Formation energy and minimum direct gap for a set of crystals that contain gallium

The values of formation energy and minimum direct gap in this table are calculated, not measured. They come from SCAN+rVV10 runs in VASP for 12 crystals that contain gallium.

<table>
<tr><th>crystal</th><th>structure</th><th>formation energy (eV/atom)</th><th>minimum direct gap (eV)</th></tr>
<tr><td>Ga4InSb4P</td><td>I-4</td><td>-0.1645</td><td>0.3</td></tr>
<tr><td>Ga4SbAs2P</td><td>P-42m</td><td>-0.2805</td><td>0.4</td></tr>
<tr><td>AlGaTlP3</td><td>P3m1</td><td>-0.2852</td><td>0.8</td></tr>
<tr><td>AlGaBP3</td><td>P3m1</td><td>-0.3216</td><td>1.4</td></tr>
<tr><td>Ga3AsP2</td><td>I-4m2</td><td>-0.4134</td><td>1.6</td></tr>
<tr><td>GaBN2</td><td>P-4m2</td><td>-0.7091</td><td>3.9</td></tr>
<tr><td>AlGaPN</td><td>Pmc2_1</td><td>-0.7150</td><td>0.6</td></tr>
<tr><td>Al2GaInN4</td><td>P3m1</td><td>-0.9847</td><td>1.4</td></tr>
<tr><td>GaBiSeO6</td><td>P312</td><td>-1.2995</td><td>1.9</td></tr>
<tr><td>GaBiSO6</td><td>P312</td><td>-1.3877</td><td>2.7</td></tr>
<tr><td>GaBiTeO6</td><td>P312</td><td>-1.5424</td><td>2.8</td></tr>
<tr><td>GaWBiO6</td><td>P312</td><td>-1.9629</td><td>2.0</td></tr>
</table>

Of all entries, GaBN2 shows the largest minimum direct gap (3.9 eV). The smallest minimum direct gap belongs to Ga4InSb4P (0.3 eV). Sorting by minimum direct gap roughly sorts by formation energy in the opposite direction. The match is not exact. GaBN2 has a larger minimum direct gap than GaBiSeO6, at 3.9 eV against 1.9 eV. Yet its formation energy is higher, at -0.7091 eV/atom against -1.2995 eV/atom. AlGaBP3 too goes against the tendency when set beside AlGaPN. It has the larger minimum direct gap of the two, 1.4 eV compared with 0.6 eV for AlGaPN. Its formation energy, -0.3216 eV/atom, is higher than the -0.7150 eV/atom found for AlGaPN.